Calculations with LDA in VASP supplied the formation energy, mean nearest-neighbour distance and density of states near the Fermi level shown here for 10 crystals that contain tin.

| crystal | structure | formation energy (eV/atom) | mean nearest-neighbour distance (Å) | DOS within 0.2 eV of the Fermi level (states/eV per atom) |
|---|---|---|---|---|
| TiSnTe2S2 | Pm | -0.6578 | 2.540 | 0.34 |
| NaSrSn2O6 | Cmmm | -2.1103 | 2.132 | 0.62 |
| Li2AgSn | Heusler | -0.3564 | 2.731 | 0.27 |
| Si4Ge2SnC3 | R3m | 0.3464 | 2.014 | 0.13 |
| GeSn2C | R3m | 0.6703 | 2.301 | 0.19 |
| NiCu2Sn | Pm | -0.0863 | 2.549 | 0.43 |
| SiSnTe2S2 | Pm | -0.2113 | 2.499 | 0.39 |
| CoSn | P6/mmm | -0.2233 | 2.556 | 0.66 |
| CuPd2Sn | Heusler | -0.4114 | 2.676 | 0.37 |
| Cu2AgSn | Pm | 0.0302 | 2.630 | 0.24 |

At 2.731 Å, the mean nearest-neighbour distance of Li2AgSn is the largest listed. Si4Ge2SnC3 sits at the other end with 2.014 Å. Sorted by formation energy, the crystals fall in no recognizable order of mean nearest-neighbour distance.